For 6 crystals of space group P4/m that contain sulfur, the formation energy, density and lattice parameter a were calculated with PBEsol using VASP, and the results are collected in the table below. Note the mean atomic mass column: it comes straight from the formula rather than from the calculations.

```
crystal,mean atomic mass (u),formation energy (eV/atom),density (g/cm³),a (Å)
Li2TaNbS6,48,-0.9113,4.167,6.33
CrReS6,54,-0.1968,4.715,5.82
ReMoS6,59,-0.2487,4.871,5.95
Ga4InAg3S8,61,-0.4570,5.009,7.34
Ga4In3AgS8,62,-0.5375,4.736,7.65
ReWS6,70,-0.2156,5.746,5.96
```

The formation energy and the lattice parameter a broadly move in opposite directions. A crystal with a higher formation energy will usually have a smaller lattice parameter a, though not always. The trend does not hold everywhere. Compare Ga4InAg3S8 and Li2TaNbS6, with a formation energy of -0.4570 eV/atom and -0.9113 eV/atom respectively. Although Ga4InAg3S8 has the higher formation energy, its lattice parameter a of 7.34 Å is larger than the 6.33 Å found for Li2TaNbS6. Averaged over the 3 crystals that contain rhenium, the lattice parameter a is 5.91 Å. The remaining crystals average 7.11 Å.